For 9 crystals that contain oxygen, the maximum atomic spin moments were computed with VASP 6.6.1 using r2SCAN. The values are collected in the table below. Relaxation of the crystal structures had been carried out with PBE+U before the present calculations. The mean atomic mass is not a calculated result. It follows directly from the chemical formula.

```
crystal,structure,max. spin moment of an atom (μB),mean atomic mass (u)
Ni3Cu2SbO8,P6_3mc,1.5,39
VCdCoO4,Pmmn,2.6,41
Cs3FeNiO4,Cmcm,2.8,64
RbCrW2O8,P-3m1,2.8,53
LiTaFeO4,P4_122,3.6,44
Li4NbFe3O8,C2/m,3.9,26
Na4VFe3O8,C2/m,4.1,27
MnZn2O3,Immm,4.5,39
MnCd4O5,C2/m,4.5,58
```

The mean atomic mass gives little indication of the maximum atomic spin moment here.